# Results on change in volume per atom and distance to the site's neighbours for point defects in crystals that contain palladium

The table below lists change in volume per atom and distance to the site's neighbours for 15 point defects in crystals that contain palladium, all calculated at the PBEsol level with GPAW.

```
crystal,crystal structure,defect,change in volume (%),mean distance to neighbours (Å)
In5Ni2AuPd2,Pm,20% Mg,-1.2,2.8849
PdPt,P4/mmm,"25% Pb, −0.5% biaxial strain in the (001) plane",4.4,2.7929
Ga5Pd,I4/mcm,"Cu-doped, cell of 24 atoms",-0.4,2.6218
PdPtSiGe,Pmn2_1,25% Bi,6.6,2.8608
Fe6PdPt,P4/mmm,16.7% Ru,0.1,2.6088
TiPdSi2,P4/mmm,25% Ga,0.8,2.7229
Pd2Pt2Si3Ge,Pm,16.7% Ga,0.5,2.6562
PdPtTe2,Pmmm,25% Ag,2.1,2.7107
Lu2InPd2,P4/mbm,25% Cu,-1.2,2.8441
PdPtGe,Pm,16.7% Zn,-0.1,2.7520
LiPd2Sn,Heusler,"Cu-doped, cell of 32 atoms",-0.3,2.6731
In2Cu3Pd3,Pmm2,16.7% Au,2.5,2.7424
HfPdSi,Pnma,25% Zr,0.4,3.0345
SrPd2Ge2,I4/mmm,"As-doped, cell of 25 atoms",0.0,2.5653
PdPtSi,I-4m2,"Ge-doped, cell of 24 atoms",0.9,2.5036
```

At 3.0345 Å, the distance to the site's neighbours of HfPdSi with 25% Zr is the largest in the set, while Ge-doped PdPtSi comes lowest with 2.5036 Å. As far as this table goes, knowing the change in volume per atom says little about the distance to the site's neighbours.